**Computed change in volume per atom and distance to the site's neighbours for germanium-doped crystals**

Calculations with MACE-MPA-0 in MACE 0.3.16 gave the change in volume per atom and distance to the site's neighbours listed here for 14 germanium-doped crystals.

| crystal | crystal structure | defect | change in volume (%) | mean distance to neighbours (Å) |
|---|---|---|---|---|
| PbTiO3 | I4/m | Ge-doped, cell of 40 atoms | 0.600 | 2.3834 |
| ZrTiSi4 | Amm2 | Ge-doped, cell of 30 atoms | 0.488 | 2.7840 |
| GaAlP2 | Cm | Ge-doped, cell of 24 atoms | −0.295 | 2.3974 |
| SrCuP | P6_3/mmc | Ge-doped, cell of 24 atoms | 2.223 | 2.4774 |
| BiFeO3 | R3c | Ge-doped, cell of 30 atoms | −0.834 | 1.9686 |
| GaFe3 | Cu3Au type | Ge-doped, cell of 32 atoms | −0.079 | 2.5827 |
| InAs | zinc blende | Ge-doped, cell of 32 atoms | 0.080 | 2.6307 |
| Al3NiCuPt | R3m | Ge-doped, cell of 24 atoms | 1.118 | 2.7857 |
| GaInSb2 | R3m | Ge-doped, cell of 32 atoms | −0.800 | 2.7158 |
| TiO2 | P4_2/mnm | Ge-doped, cell of 48 atoms | 3.944 | 1.9621 |
| AlGaIn2As4 | P-42m | Ge-doped, cell of 32 atoms | −1.211 | 2.5373 |
| GaIn3O6 | R3 | Ge-doped, cell of 40 atoms | −0.029 | 1.9726 |
| GaN | zinc blende | Ge-doped, cell of 32 atoms | −0.196 | 1.9012 |
| SrCuSb | P6_3/mmc | Ge-doped, cell of 24 atoms | −0.983 | 2.4838 |

The distance to the site's neighbours and the change in volume per atom did not appear to be related in any clear way here. Ge-doped TiO2 had the largest change in volume per atom, 3.944 %, and Ge-doped AlGaIn2As4 the smallest, −1.211 %. Across the table, the 3 crystals that contain titanium had a mean change in volume per atom of 1.677 %, and the others one of −0.091 %.